# A table of volume per atom and density for crystals of three elements

For 11 crystals of three elements, the volume per atom and density given below were calculated with PBE in CP2K 2026.2. The mean atomic mass requires no calculation, since the formula alone fixes it.

```
crystal,mean atomic mass (u),volume per atom (Å³),density (g/cm³)
Zr3Ta3Sn2 (Pmm2),131.7,20.67,10.582
Ta2Pb4O9 (P-3m1),89.0,16.19,9.126
AgBiSe2 (R-3m),118.7,25.53,7.720
Co2NiSi6 (I4/mmm),38.3,12.95,4.918
GaAlN2 (R-3m),31.2,9.14,5.666
LiIn2Ge (Heusler),77.3,22.75,5.642
ScInO3 (cubic perovskite),41.6,13.41,5.145
GeSnO4 (P6_3),42.6,21.19,3.335
CsLuS2 (R-3m),93.0,28.17,5.481
Si5GeSn2 (R3m),56.3,24.60,3.800
KAsF6 (R-3),28.5,15.68,3.019
```

Ordered by mean atomic mass, the crystals fall roughly into the same order of density. The trend does not hold for Si5GeSn2 relative to GaAlN2. The mean atomic mass is higher for Si5GeSn2 (56.3 u) than for GaAlN2 (31.2 u), while the density is lower for Si5GeSn2 (3.800 g/cm³) than for GaAlN2 (5.666 g/cm³).

Although the atoms of Si5GeSn2 are heavier than those of GaAlN2, Si5GeSn2 is the less dense crystal. Density is mean atomic mass over volume per atom, and the volume per atom of Si5GeSn2, 24.60 Å³, exceeds that of GaAlN2, 9.14 Å³, enough to outweigh the greater mass. The lowest density, 3.019 g/cm³, belongs to KAsF6, and the highest, 10.582 g/cm³, to Zr3Ta3Sn2. Splitting the table into the 3 crystals that contain germanium and the rest gives a mean density of 4.259 g/cm³ for the first group and 6.457 g/cm³ for the second.